Results for crystals that contain zinc: minimum direct gap, isotopically pure lattice thermal conductivity at 300 K, mean nearest-neighbour distance and formation energy

This table gives the minimum direct gap, isotopically pure lattice thermal conductivity at 300 K, mean nearest-neighbour distance and formation energy of 9 crystals that contain zinc. All values were calculated with r2SCAN using VASP.

| crystal | structure | minimum direct gap (eV) | lattice thermal conductivity at 300 K, single isotopes (W/(m K)) | mean nearest-neighbour distance (Å) | formation energy (eV/atom) |
|---|---|---|---|---|---|
| Mg3Zn2O5 | Immm | 3.76 | 14 | 2.0980 | −2.448 |
| CdZnS2 | P-4m2 | 1.92 | 15 | 2.3999 | −0.870 |
| Mg2ZnCdO4 | R-3m | 2.40 | 8 | 2.1480 | −2.183 |
| CsZnSb | P-6m2 | 0.86 | 2 | 3.0975 | −0.511 |
| ZnAlNO | Pmc2_1 | 2.91 | 27 | 1.8636 | −1.741 |
| CsZnP | P-6m2 | 1.20 | 4 | 2.8279 | −0.532 |
| CsZnAs | P-6m2 | 0.81 | 3 | 2.9124 | −0.569 |
| MgZn3O4 | Pmmm | 2.10 | 11 | 2.1197 | −1.929 |
| MgZn3O4 | P-4m2 | 1.70 | 36 | 1.9705 | −1.967 |

The lowest isotopically pure lattice thermal conductivity at 300 K in this set is that of CsZnSb (2 W/(m K)), and the highest is that of MgZn3O4 (P-4m2) (36 W/(m K)). The isotopically pure lattice thermal conductivity at 300 K and the mean nearest-neighbour distance mostly move in opposite directions in this table: a higher isotopically pure lattice thermal conductivity at 300 K usually goes with a smaller mean nearest-neighbour distance. The tendency does not hold for CdZnS2 and MgZn3O4 (Pmmm). The isotopically pure lattice thermal conductivity at 300 K of CdZnS2 is higher (15 W/(m K), against 11 W/(m K) for MgZn3O4 (Pmmm)). Its mean nearest-neighbour distance is larger (2.3999 Å, against 2.1197 Å). Averaged over the 3 crystals that contain caesium, the isotopically pure lattice thermal conductivity at 300 K is 3 W/(m K). For the remaining crystals, the mean is 18 W/(m K).